Listed here are 13 crystals of space group R-3m with their Fermi velocities. These are calculated values, obtained with LDA in GPAW 26.7.0, not measurements. Before these calculations, the structures had been relaxed with another method, PBE. The mean atomic mass listed here follows from the formula alone and is not an output of the calculations.

| crystal | mean Fermi velocity (×10⁵ m/s) | mean atomic mass (u) |
|---|---|---|
| TaVB2 | 4.54 | 63 |
| ReMo | 6.30 | 141 |
| AlW | 5.86 | 105 |
| MgSiP2 | 5.66 | 29 |
| CuPt | 7.27 | 129 |
| TiV | 3.31 | 49 |
| Cd2SeS | 3.53 | 84 |
| AlAuTe2 | 7.21 | 120 |
| CoPtO2 | 5.21 | 72 |
| HgSnSe2 | 6.41 | 119 |
| AlAgTe2 | 5.26 | 98 |
| AlCuTe2 | 5.67 | 86 |
| CrMoC2 | 3.07 | 43 |

The highest Fermi velocity in the table belongs to CuPt (7.27 ×10⁵ m/s). The lowest Fermi velocity belongs to CrMoC2 (3.07 ×10⁵ m/s). As a rule, crystals with a higher mean atomic mass also have a higher Fermi velocity, though the tendency is not strict. Cd2SeS and MgSiP2 show an exception. The mean atomic mass is higher for Cd2SeS (84 u, against 29 u for MgSiP2), yet the Fermi velocity of Cd2SeS is lower: 3.53 ×10⁵ m/s against 5.66 ×10⁵ m/s. ReMo and AlAuTe2 likewise go against the tendency. Of the two, ReMo has the higher mean atomic mass (141 u, compared with 120 u for AlAuTe2), and still its Fermi velocity of 6.30 ×10⁵ m/s is lower than the 7.21 ×10⁵ m/s of AlAuTe2. Consider AlCuTe2 5.67 ×10⁵ m/s, AlAgTe2 5.26 ×10⁵ m/s, AlAuTe2 7.21 ×10⁵ m/s. One element moves down its group while the rest stay the same, yet the Fermi velocity goes up at some steps and down at others.